# Results for crystals that contain potassium: shear modulus, elastic constant C11, mean nearest-neighbour distance and elastic constant C13

This table gives computed shear modulus, elastic constant C11, mean nearest-neighbour distance and elastic constant C13 for 7 crystals that contain potassium. The calculations used PET-OMAD-S as implemented in UPET.

| crystal | structure | shear modulus (GPa) | C11 (GPa) | mean nearest-neighbour distance (Å) | C13 (GPa) |
|---|---|---|---|---|---|
| KYAg10 | P6/mmm | 30.3 | 115 | 2.8440 | 56.90 |
| KYO2 | R-3m | 51.9 | 197 | 2.4093 | 31.43 |
| KSn2AsBr2 | P-6m2 | 10.7 | 37 | 3.0596 | 25.35 |
| KGeSb | P6_3mc | 15.5 | 48 | 2.9514 | 17.68 |
| KCuO | I4/mmm | 16.9 | 66 | 2.1036 | 15.12 |
| KHF2 | I4/mcm | 13.8 | 51 | 1.5456 | 13.51 |
| K4CdAs2 | R-3m | 7.2 | 26 | 2.9768 | 7.77 |

We observe a positive trend between the elastic constant C11 and the shear modulus. Exceptions may occur. KHF2 and KGeSb run against this trend. KHF2 has the higher elastic constant C11 (51 GPa against 48 GPa). Yet its shear modulus is lower (13.8 GPa against 15.5 GPa). KYO2 has the highest shear modulus in the table, at 51.9 GPa. K4CdAs2 has the lowest, at 7.2 GPa.